## Results for crystals of space group P4/mmm that contain arsenic, density and volume per atom

Below are 9 crystals of space group P4/mmm that contain arsenic with their density and volume per atom. The values were calculated with PBE, using VASP. The mean atomic mass column comes from the formula, not from the calculations.

| crystal | density (g/cm³) | volume per atom (Å³) | mean atomic mass (u) |
|---|---|---|---|
| Zn3As | 6.7 | 16.8 | 67.77 |
| RbTaAs2 | 7.6 | 22.8 | 104.07 |
| As2CO3 | 3.7 | 15.6 | 34.98 |
| TaAs | 10.4 | 20.5 | 127.94 |
| ScAl2Sb2As | 4.1 | 28.2 | 69.56 |
| InAs3 | 6.6 | 21.3 | 84.90 |
| As3I | 6.5 | 22.4 | 87.92 |
| GeAs5 | 5.4 | 23.1 | 74.54 |
| Sb3As | 7.3 | 25.1 | 110.05 |

Crystals with a higher density mostly have a higher mean atomic mass as well, though not without exceptions. An exception is Zn3As: its density is higher than that of As3I (6.7 g/cm³ against 6.5 g/cm³), yet its mean atomic mass is lower (67.77 u against 87.92 u).

Although its atoms are heavier, As3I is less dense than Zn3As, because its volume per atom is larger: 22.4 Å³ against 16.8 Å³. Density is mean atomic mass over volume per atom, so the extra room outweighs the extra mass. Of the crystals in the table, TaAs has the highest density, 10.4 g/cm³, and As2CO3 the lowest density, 3.7 g/cm³.